Point defects in crystals that contain zirconium: change in volume per atom and distance to the site's neighbours

Below are change in volume per atom and distance to the site's neighbours for 7 point defects in crystals that contain zirconium. The values come from HSE06 calculations run in the unnamed code.

```json
[
  {"crystal": "ZrO2", "crystal structure": "P2_1/c", "defect": "V-doped, cell of 24 atoms", "change in volume (%)": -1.457, "mean distance to neighbours (Å)": 2.123},
  {"crystal": "ScZrAgSe4", "crystal structure": "Imma", "defect": "Al-doped, cell of 28 atoms", "change in volume (%)": -1.327, "mean distance to neighbours (Å)": 2.583},
  {"crystal": "Sc8ZrN6", "crystal structure": "R-3", "defect": "16.7% O", "change in volume (%)": -0.522, "mean distance to neighbours (Å)": 2.257},
  {"crystal": "BaZrO3", "crystal structure": "cubic perovskite", "defect": "H-doped, cell of 40 atoms", "change in volume (%)": 0.214, "mean distance to neighbours (Å)": 2.179},
  {"crystal": "Zr5Ga2C3", "crystal structure": "R-3m", "defect": "Al-doped, cell of 30 atoms", "change in volume (%)": 0.320, "mean distance to neighbours (Å)": 3.171},
  {"crystal": "Zr5Si3", "crystal structure": "P6_3/mcm", "defect": "Ga-doped, cell of 32 atoms", "change in volume (%)": 0.501, "mean distance to neighbours (Å)": 2.944},
  {"crystal": "Ba2ZrO4", "crystal structure": "I4/mmm", "defect": "As-doped, cell of 35 atoms", "change in volume (%)": 6.017, "mean distance to neighbours (Å)": 2.593}
]
```

Of all entries, As-doped Ba2ZrO4 shows the largest change in volume per atom (6.017 %) and V-doped ZrO2 the smallest (−1.457 %). Distance to the site's neighbours and change in volume per atom tend to rise together. A larger distance to the site's neighbours usually comes with a larger change in volume per atom. Against the trend, Al-doped ScZrAgSe4 has a larger distance to the site's neighbours than H-doped BaZrO3, 2.583 Å against 2.179 Å, and a change in volume per atom that is smaller, −1.327 % against 0.214 %. The distance to the site's neighbours of Al-doped ScZrAgSe4 (2.583 Å) hardly differs from that of As-doped Ba2ZrO4 (2.593 Å). Their change in volume per atom, at −1.327 % and 6.017 %, differs a good deal.